# Results for crystals that contain gallium: formation energy and volume per atom

This table holds calculated values of formation energy and volume per atom for 6 crystals that contain gallium. The calculations used r2SCAN and were run in GPAW 26.7.0.

| crystal | structure | formation energy (eV/atom) | volume per atom (Å³) |
|---|---|---|---|
| Al2Ga6As7P | Cm | −0.504 | 22.602 |
| SrGaSi | Pmma | −0.488 | 23.902 |
| Hf3Ga2Cu4 | P-62m | −0.355 | 15.642 |
| Ga4Sb3As | Cm | −0.279 | 27.181 |
| Ca3Ga | Fm-3m | −0.110 | 30.369 |
| AlGaBi2Sb4 | I-42m | 0.092 | 35.794 |

The table shows a tendency for the formation energy to rise along with the volume per atom. Compare Al2Ga6As7P and Hf3Ga2Cu4: the volume per atom is 22.602 Å³ for Al2Ga6As7P and 15.642 Å³ for Hf3Ga2Cu4, while the formation energy is −0.504 eV/atom and −0.355 eV/atom. Against the tendency, the formation energy of Al2Ga6As7P is lower. Of all entries, AlGaBi2Sb4 has the largest volume per atom, 35.794 Å³, and Hf3Ga2Cu4 the smallest, 15.642 Å³.